**Mean nearest-neighbour distance and band gap of crystals of two elements**

This report covers 13 crystals of two elements. Their mean nearest-neighbour distance and band gap were obtained from PBEsol+D3 calculations carried out with GPAW 26.7.0. The mean atomic mass in the table is not a result of the calculations but follows directly from the formula.

| crystal | structure | mean nearest-neighbour distance (Å) | mean atomic mass (u) | band gap (eV) |
|---|---|---|---|---|
| SiS2 | Ibam | 2.14 | 30.74 | 2.44 |
| BeBr2 | Ibam | 2.19 | 56.27 | 5.10 |
| La2O3 | P-3m1 | 2.41 | 65.16 | 3.78 |
| BeTe | zinc blende | 2.42 | 68.31 | 1.79 |
| SiSe2 | CdI2 type | 2.46 | 62.01 | 0.26 |
| SiSe2 | Pa-3 | 2.49 | 62.01 | 0.00 |
| HgS | zinc blende | 2.52 | 116.33 | 0.00 |
| GaTe | P6_3/mmc | 2.54 | 98.66 | 0.00 |
| GaS | NiAs type | 2.59 | 50.89 | 0.00 |
| SnSe2 | CdI2 type | 2.71 | 92.22 | 0.17 |
| HgTe | zinc blende | 2.79 | 164.09 | 0.00 |
| AlSb | NiAs type | 2.83 | 74.37 | 0.00 |
| CaAl2 | cubic Laves | 2.95 | 31.35 | 0.00 |

If you compare two crystals from the table, the one with the larger band gap usually has the smaller mean nearest-neighbour distance. An example that breaks the trend is SnSe2, which has a larger band gap than SiSe2 (Pa-3) (0.17 eV and 0.00 eV) but a mean nearest-neighbour distance that is larger (2.71 Å and 2.49 Å). In the mean nearest-neighbour distance column the two ends are CaAl2 and SiS2: CaAl2 has the largest mean nearest-neighbour distance with 2.95 Å, and SiS2 the smallest mean nearest-neighbour distance with 2.14 Å.